Computed minimum direct gap and effective electron mass for a set of crystals that contain germanium

The table below lists the minimum direct gap and effective electron mass of 10 crystals that contain germanium, calculated with MS2 in GPAW. The crystal structures used in these calculations had previously been relaxed with PBEsol. The mean atomic mass given in the table is not a calculated quantity. It follows directly from the chemical formula.

| crystal | structure | minimum direct gap (eV) | mean atomic mass (u) | electron mass (mₑ) |
|---|---|---|---|---|
| HfNiGe | half-Heusler | 1.257 | 103.3 | 0.6 |
| ZrNiGe | half-Heusler | 1.077 | 74.2 | 0.7 |
| TiNiGe | half-Heusler | 1.458 | 59.7 | 0.8 |
| Si6Ge5Sn | P3m1 | 0.620 | 54.2 | 0.3 |
| HfGeO4 | P-4m2 | 1.371 | 52.5 | 0.3 |
| GeTeO4 | Cmmm | 1.613 | 44.0 | 0.8 |
| Li2HgGeO4 | C222_1 | 1.758 | 43.9 | 0.4 |
| ZrGeO4 | P4/nbm | 4.064 | 38.0 | 1.0 |
| Ge2N2O | Cmc2_1 | 3.262 | 37.9 | 0.3 |
| SiGeO4 | I-4 | 5.280 | 27.5 | 0.5 |

The largest minimum direct gap in the table belongs to SiGeO4, with 5.280 eV. At the other end of the range lies Si6Ge5Sn, with 0.620 eV. The data suggest an inverse tendency: where the mean atomic mass is higher, the minimum direct gap is usually smaller. HfNiGe and Si6Ge5Sn go against this tendency. HfNiGe has the higher mean atomic mass of the two (103.3 u against 54.2 u). Yet its minimum direct gap is larger: 1.257 eV against 0.620 eV.